The table lists the ionisation energy, band gap and electron affinity of 7 films with (11-20) faces that contain oxygen, calculated with HSE06 in VASP. Structures were not relaxed with the method used here but earlier, with r2SCAN.

| crystal | crystal structure | film | ionisation energy (eV) | band gap (eV) | electron affinity (eV) |
|---|---|---|---|---|---|
| MgO(11-20) | wurtzite | 13.2 Å | 6.736 | 4.7 | 2.0 |
| KMgNiIO6(11-20) | P312 | 10.4 Å | 7.128 | 1.9 | 5.2 |
| SrBi2O6(11-20) | P-31m | 5.6 Å | 8.223 | 2.4 | 5.8 |
| La2ZnNiO6(11-20) | R-3 | 5.5 Å | 7.202 | 1.6 | 5.6 |
| LaLuO3(11-20) | P3m1 | 5.6 Å | 4.923 | 3.6 | 1.3 |
| LaCuO2(11-20) | R-3m | 7.6 Å | 4.754 | 3.5 | 1.3 |
| LiTaO2(11-20) | P6_3/mmc | 7.2 Å | 3.224 | 0.6 | 2.6 |

At the top of the range of ionisation energy is SrBi2O6(11-20) with 8.223 eV. At the bottom is LiTaO2(11-20) with 3.224 eV. On the whole, the electron affinity is larger where the ionisation energy is higher. The tendency does not hold for LaLuO3(11-20) and LiTaO2(11-20): LaLuO3(11-20) has the higher ionisation energy, 4.923 eV against 3.224 eV, but a smaller electron affinity, 1.3 eV against 2.6 eV.